Calculated surface energy and mean nearest-neighbour distance of films that contain indium

Ran 13 films that contain indium in UPET 0.3.1 with PET-OMat-S. The table lists the resulting surface energy and mean nearest-neighbour distance.

| crystal | crystal structure | film | surface energy (J/m²) | mean nearest-neighbour distance (Å) |
|---|---|---|---|---|
| InBP2(11-20) | R3m | 3.7 Å | 0.1 | 2.0446 |
| NaIn2(10-11) | P6/mmm | 8.3 Å | 0.3 | 3.1374 |
| In2SbAs(100) | Pmn2_1 | 9.1 Å | 0.4 | 2.7154 |
| AlIn4Sb5(11-20) | R3m | 6.8 Å | 0.4 | 2.8148 |
| In2SbP(11-20) | R3m | 6.7 Å | 0.4 | 2.6434 |
| Ga2In3As2P3(11-20) | R3m | 4.1 Å | 0.4 | 2.4390 |
| GaIn2As2P(11-20) | P3m1 | 6.3 Å | 0.5 | 2.5264 |
| Al4InSb5(11-20) | R3m | 6.7 Å | 0.5 | 2.7041 |
| InP(110) | zinc blende | 10.5 Å | 0.6 | 2.5621 |
| Li3In2(10-11) | R-3m | 11.7 Å | 0.7 | 2.8579 |
| InB3Sb2P2(11-20) | R3m | 5.6 Å | 0.7 | 2.1173 |
| MgZrInRu(110) | P4mm | 9.3 Å | 1.3 | 2.7557 |
| Y3In2N5(11-20) | R-3m | 3.4 Å | 1.4 | 2.1527 |

The surface energy of Y3In2N5(11-20) is the highest here, 1.4 J/m². That of InBP2(11-20) is the lowest, 0.1 J/m². Mean nearest-neighbour distance and surface energy do not follow each other here in any clear way. InB3Sb2P2(11-20) and Y3In2N5(11-20) have nearly the same mean nearest-neighbour distance (2.1173 Å and 2.1527 Å). Their surface energies differ clearly: 0.7 J/m² and 1.4 J/m².